Calculations with rev-vdW-DF2 in VASP were carried out for 15 crystals that contain sulfur. The table gives the resulting mean nearest-neighbour distance, density and formation energy. Unlike the other columns, the mean atomic mass is not obtained from the calculations but from the composition.

| crystal | structure | mean nearest-neighbour distance (Å) | density (g/cm³) | formation energy (eV/atom) | mean atomic mass (u) |
|---|---|---|---|---|---|
| Sn4Te7S | Pm | 2.8388 | 6.00 | -0.094 | 116.67 |
| Sn4Sb3AsTe8S2 | Cm | 2.9785 | 6.12 | -0.236 | 111.11 |
| PtWTe2S2 | P3m1 | 2.5788 | 8.76 | -0.309 | 116.37 |
| PdWSe2S2 | P2/m | 2.4577 | 7.01 | -0.322 | 85.39 |
| WMo3Te6SeS | Pm | 2.6053 | 7.80 | -0.343 | 112.36 |
| MoSnSe2S2 | Cm | 2.5066 | 5.56 | -0.379 | 72.79 |
| AlAgSb2S5 | P3m1 | 2.5993 | 4.76 | -0.477 | 59.85 |
| TaReTeS3 | P3m1 | 2.4913 | 8.36 | -0.667 | 98.49 |
| HfSn2Se5S | Cm | 2.6680 | 6.06 | -0.685 | 93.65 |
| ReMo3S8 | Pmm2 | 2.4019 | 5.70 | -0.883 | 60.88 |
| TiWSe2S2 | P-6m2 | 2.4920 | 6.37 | -0.943 | 75.63 |
| ZrSnS4 | C2/m | 2.5685 | 4.08 | -1.043 | 56.36 |
| Ge3SO6 | Cmcm | 1.7666 | 3.87 | -1.304 | 34.59 |
| MoSO6 | Pmn2_1 | 1.6384 | 3.39 | -1.375 | 28.00 |
| ZrHf2Se3S3 | P3m1 | 2.6086 | 6.13 | -1.537 | 86.81 |

The highest density in the table belongs to PtWTe2S2, at 8.76 g/cm³. The lowest belongs to MoSO6, at 3.39 g/cm³. On the whole, the mean atomic mass is higher where the density is higher, though the tendency is not strict. Comparing PdWSe2S2 with Sn4Te7S gives a counterexample. The density is higher for PdWSe2S2 (7.01 g/cm³ against 6.00 g/cm³), while the mean atomic mass is lower (85.39 u against 116.67 u). The lower density of Sn4Te7S despite its heavier atoms is explained by its volume per atom, which is 32.3 Å³, compared with 20.2 Å³ for PdWSe2S2. Another exception concerns TiWSe2S2 and HfSn2Se5S. Of the two, TiWSe2S2 has the higher density, 6.37 g/cm³ as opposed to 6.06 g/cm³. Its mean atomic mass, however, is lower than that of HfSn2Se5S, at 75.63 u against 93.65 u. Density follows from the mean atomic mass and the volume per atom. For HfSn2Se5S the larger volume per atom, 25.6 Å³ against 19.7 Å³ for TiWSe2S2, more than compensates for its heavier atoms, so HfSn2Se5S is the less dense. The mean density is 7.41 g/cm³ among the 5 crystals that contain tellurium and 5.29 g/cm³ among those that do not.